This table holds change in volume per atom and distance to the site's neighbours for 18 point defects in crystals that contain tantalum. The values come from CHGNet 0.3.0 calculations run in the chgnet package.

```
crystal,crystal structure,defect,change in volume (%),mean distance to neighbours (Å)
TaNbRu2,P4/mmm,"25% W, −0.8% biaxial strain in the (001) plane",-0.556,2.7165
YTaO4,C2/c,"Ca-doped, cell of 24 atoms",1.308,2.4524
TiTaNb2C4,P4mm,"W-doped, cell of 32 atoms",-0.610,2.2060
Li7TaO6,R3,16.7% N,2.290,2.0917
TaNbAsP,Imm2,"Zr-doped, cell of 36 atoms",0.892,2.6623
Li2TaNbO6,R3,"Pb-doped, cell of 40 atoms",4.775,2.5351
Li2TaSbO6,R3,"Hf-doped, cell of 40 atoms",1.120,2.0746
TaSiC2,P3m1,16.7% Al,1.321,1.9893
TaPbSe2,P-6m2,25% W,-0.429,2.5790
TaFe2,P6_3/mmc,12.5% Ru,1.996,2.4926
Ta2O5,Cmmm,10% F,1.583,1.9807
TaMo,Cmmm,25% Nb,1.574,2.8226
TaInO4,P2/c,12.5% P,14.604,2.4331
TaC,rock salt,"W-doped, cell of 32 atoms",-0.400,2.2358
TiTa2NiO8,Imm2,"W-doped, cell of 36 atoms",-0.010,1.9600
TaNbMo2C2,P3m1,25% N,-0.344,2.1399
TaB2,P6/mmm,25% Nb,0.510,2.4742
Ta3VSi4,Pmm2,16.7% W,-1.167,2.7836
```

The change in volume per atom ranges from −1.167 % for Ta3VSi4 with 16.7% W up to 14.604 % for TaInO4 with 12.5% P. Knowing the change in volume per atom of a crystal in this table tells little about its distance to the site's neighbours. Of the crystals in the table, 7 contain oxygen. Their mean change in volume per atom is 3.667 %, and that of the others is 0.253 %.